Computed surface energy and mean nearest-neighbour distance for a set of films that contain iron

The 12 films that contain iron considered here were each calculated with PET-OMat-S, using UPET 0.3.1, and their surface energy and mean nearest-neighbour distance are collected in the table.

```
crystal         crystal structure    film  surface energy (J/m²)  mean nearest-neighbour distance (Å)
ZnFeTe2(11-20)              P-3m1   8.3 Å                    0.3                               2.5560
AlFe(110)               CsCl type   4.0 Å                    1.7                               2.5487
FeCo2(001)                 I4/mmm   5.3 Å                    2.7                               2.4911
InFeCo2(110)              Heusler   8.3 Å                    1.5                               2.4779
FeCo4(100)                   C2/m  10.7 Å                    2.5                               2.4358
FeCo2Pt(010)                 C2/m   5.2 Å                    2.2                               2.4144
Fe2As(100)                 P4/nmm   9.2 Å                    1.4                               2.3874
MnFe2(0001)                 P-3m1   4.8 Å                    2.8                               2.2887
FeP2(010)                    Pnnm  14.1 Å                    1.7                               2.2244
FeAsS(001)                 P2_1/c  10.5 Å                    1.0                               2.2151
FeNiF4(010)                  Cmmm  13.4 Å                    0.6                               2.0138
FeB(001)                     Pnma   6.0 Å                    2.8                               1.9067
```

With a mean nearest-neighbour distance of 2.5560 Å, ZnFeTe2(11-20) stands at the top of the set. FeB(001) stands at the bottom, with 1.9067 Å. Within this set, the mean nearest-neighbour distance offers no reliable guide to the surface energy. With mean nearest-neighbour distance values of 2.5560 Å and 2.5487 Å, ZnFeTe2(11-20) and AlFe(110) are almost indistinguishable in this respect, whereas their surface energy values, 0.3 J/m² and 1.7 J/m², are clearly distinct.